**Crystals that contain silicon: formation energy, mean nearest-neighbour distance and density**

This exercise uses 8 crystals that contain silicon. Their formation energy, mean nearest-neighbour distance and density come from calculations with LDA in SIESTA. A volume from LDA is usually slightly smaller than the measured one. This makes the density slightly too high.

\begin{tabular}{lrrr}
\hline
crystal & formation energy (eV/atom) & mean nearest-neighbour distance (Å) & density (g/cm³) \\
\hline
Y2Pt2SiTe (R3m) & -1.12 & 2.6799 & 9.2 \\
CoIr3Si4 (Pm) & -0.70 & 2.3430 & 11.8 \\
Pd3PtSi3Ge (Pm) & -0.58 & 2.4277 & 9.4 \\
V2WMoSi8 (Cmm2) & -0.52 & 2.5367 & 6.6 \\
CoNi4Si10 (R-3m) & -0.50 & 2.2929 & 5.0 \\
ZrVSiGe (Pmm2) & -0.38 & 2.6301 & 6.4 \\
SiSn (P-6m2) & 0.13 & 2.5266 & 4.6 \\
Si2GeC (R3m) & 0.33 & 2.0222 & 4.0 \\
\hline
\end{tabular}

The density and the formation energy mostly move in opposite ways. A crystal with a higher density usually has a lower formation energy. Not every pair follows the trend. Take CoIr3Si4 and Y2Pt2SiTe, with a density of 11.8 g/cm³ and 9.2 g/cm³. The formation energy values are −0.70 eV/atom and −1.12 eV/atom. So the formation energy of CoIr3Si4 is higher, against the trend. Of all the crystals, Si2GeC has the highest formation energy. It is 0.33 eV/atom. At the other end stands Y2Pt2SiTe, with −1.12 eV/atom.